### Mean nearest-neighbour distance, minimum direct gap and effective hole mass of crystals that contain lithium

The table contains 14 crystals that contain lithium together with their mean nearest-neighbour distance, minimum direct gap and effective hole mass, which were calculated with PBE in GPAW 26.7.0.

| crystal | structure | mean nearest-neighbour distance (Å) | minimum direct gap (eV) | hole mass (mₑ) |
|---|---|---|---|---|
| Li4SiGeS6 | Cm | 2.252 | 2.4 | 1.8 |
| LiZnAlF6 | P312 | 1.889 | 5.9 | 2.1 |
| Cs2LiSbBr6 | Amm2 | 2.925 | 0.6 | 0.2 |
| Ba2NaLiP2 | P-62m | 3.038 | 0.8 | 0.3 |
| Li6AsP | P-6m2 | 2.507 | 2.0 | 0.5 |
| Li2HgI4 | I-4 | 2.805 | 2.1 | 0.8 |
| Li3As | P6_3/mmc | 2.559 | 1.7 | 0.5 |
| LiTl2Bi3Se6 | C2/m | 2.977 | 0.7 | 0.3 |
| LiZnF3 | Pnma | 1.983 | 4.0 | 2.2 |
| LiMn2InTe4 | I-42m | 2.731 | 1.5 | 1.3 |
| BaLi2SnSe4 | I-42m | 2.682 | 1.6 | 0.8 |
| Li4SiGeTe6 | Cm | 2.616 | 1.1 | 0.4 |
| Li2TiWO6 | R3 | 1.905 | 3.6 | 1.9 |
| LiZnP | half-Heusler | 2.492 | 1.5 | 0.2 |

I found that a larger minimum direct gap usually went together with a smaller mean nearest-neighbour distance. The trend was broken by Li2HgI4 and LiZnP: although the minimum direct gap of Li2HgI4 (2.1 eV) was larger than that of LiZnP (1.5 eV), its mean nearest-neighbour distance (2.805 Å) was larger than that of LiZnP (2.492 Å). Ba2NaLiP2 came out with the largest mean nearest-neighbour distance, 3.038 Å, and LiZnAlF6 with the smallest mean nearest-neighbour distance, 1.889 Å.

Calculations like these said nothing about whether the crystals can all be made. Some of them have never been more than paper structures.